**Table of band gap, maximum atomic spin moment and mean nearest-neighbour distance for single layers**

Below are the band gap, maximum atomic spin moment and mean nearest-neighbour distance for 8 single layers. I computed every value with MS2 in GPAW 26.7.0.

| crystal | band gap (eV) | max. spin moment of an atom (μB) | mean nearest-neighbour distance (Å) |
|---|---|---|---|
| VSe2 | 0.5 | 0.998 | 2.490 |
| Cr2Br3Cl3 | 2.8 | 2.730 | 2.414 |
| Cr2IBr3Cl2 | 2.5 | 2.743 | 2.459 |
| Cr2I2Br3Cl | 2.3 | 2.756 | 2.509 |
| Cr2I3Br3 | 2.1 | 2.770 | 2.597 |
| FeI2 | 0.0 | 3.381 | 2.812 |
| FeBr2 | 0.0 | 3.463 | 2.612 |
| FeCl2 | 0.0 | 3.505 | 2.464 |

The maximum atomic spin moment and the band gap tend to move in opposite directions in this table, although a few rows break the pattern. Cr2IBr3Cl2 and VSe2 do not fit the trend: maximum atomic spin moment 2.743 μB against 0.998 μB, yet band gap 2.5 eV against 0.5 eV, so the band gap of Cr2IBr3Cl2 is larger.

Taking only the 3 crystals that contain iron, I get a mean maximum atomic spin moment of 3.450 μB. The others give 2.399 μB. FeCl2 has the largest maximum atomic spin moment in the table (3.505 μB), and VSe2 has the smallest maximum atomic spin moment (0.998 μB).